Calculated bulk modulus, formation energy and lattice parameter a of crystals of space group Pm-3m that contain carbon

Here 7 crystals of space group Pm-3m that contain carbon are set side by side by their bulk modulus, formation energy and lattice parameter a. Every value was computed with MACE-MPA-0 using MACE 0.3.16.

| crystal | bulk modulus (GPa) | formation energy (eV/atom) | a (Å) |
|---|---|---|---|
| Fe4C | 231 | 0.07 | 3.765 |
| CdNi3C | 174 | 0.03 | 3.856 |
| ZnNi3C | 181 | -0.08 | 3.755 |
| Ta4SiC3 | 310 | -0.19 | 4.626 |
| ScCo3C | 174 | -0.28 | 3.791 |
| Ti3AlC | 158 | -0.62 | 4.153 |
| Sc4CN3 | 171 | -1.49 | 4.578 |

Broadly speaking, a higher bulk modulus goes hand in hand with a higher formation energy in this table. Not every crystal follows suit. Although Ta4SiC3 exceeds CdNi3C in bulk modulus, with 310 GPa against 174 GPa, its formation energy of -0.19 eV/atom is lower than that of CdNi3C, which is 0.03 eV/atom. The highest bulk modulus in the table belongs to Ta4SiC3, at 310 GPa, while Ti3AlC sits at the other end with 158 GPa. Close as ScCo3C and Sc4CN3 are in bulk modulus (174 GPa and 171 GPa), they stand well apart in formation energy: -0.28 eV/atom for ScCo3C, -1.49 eV/atom for Sc4CN3.